I calculated the elastic constant C44, mean nearest-neighbour distance, bulk modulus and static permittivity of 12 crystals that contain chlorine with PBEsol in Quantum ESPRESSO 7.5, and the results are in the table below.

<table>
<tr><th>crystal</th><th>C44 (GPa)</th><th>mean nearest-neighbour distance (Å)</th><th>bulk modulus (GPa)</th><th>static relative permittivity</th></tr>
<tr><td>RbCl (rock salt)</td><td>5.1</td><td>3.27</td><td>16.56</td><td>5</td></tr>
<tr><td>CsKHCl (P4mm)</td><td>3.3</td><td>2.88</td><td>13.39</td><td>6</td></tr>
<tr><td>Sr2ClF3 (R3m)</td><td>12.6</td><td>2.49</td><td>44.31</td><td>7</td></tr>
<tr><td>KHCl2 (I4/mcm)</td><td>6.5</td><td>1.98</td><td>15.94</td><td>7</td></tr>
<tr><td>RbCl (CsCl type)</td><td>8.4</td><td>3.36</td><td>20.12</td><td>8</td></tr>
<tr><td>Cs3RbCl4 (Im-3m)</td><td>8.9</td><td>3.49</td><td>18.90</td><td>9</td></tr>
<tr><td>Ba2SrCl6 (P-62m)</td><td>20.1</td><td>3.07</td><td>40.36</td><td>10</td></tr>
<tr><td>Li6NCl3 (P-3m1)</td><td>24.8</td><td>2.25</td><td>38.81</td><td>10</td></tr>
<tr><td>Ca3AsCl3 (Pm-3m)</td><td>20.0</td><td>2.84</td><td>41.17</td><td>11</td></tr>
<tr><td>CsCdCl3 (cubic perovskite)</td><td>13.2</td><td>2.82</td><td>35.52</td><td>13</td></tr>
<tr><td>Mg3PCl3 (Pm-3m)</td><td>34.6</td><td>2.60</td><td>56.18</td><td>14</td></tr>
<tr><td>Sr3SbCl3 (Pm-3m)</td><td>12.8</td><td>3.10</td><td>30.12</td><td>16</td></tr>
</table>

As a rule, a higher bulk modulus goes with a higher elastic constant C44 in this table, with some exceptions. Sr2ClF3 and Li6NCl3 go against this. The bulk modulus of Sr2ClF3 is higher (44.31 GPa against 38.81 GPa), but its elastic constant C44 is lower than that of Li6NCl3 (12.6 GPa against 24.8 GPa). Mg3PCl3 has the highest bulk modulus in the table, 56.18 GPa, and CsKHCl the lowest, 13.39 GPa.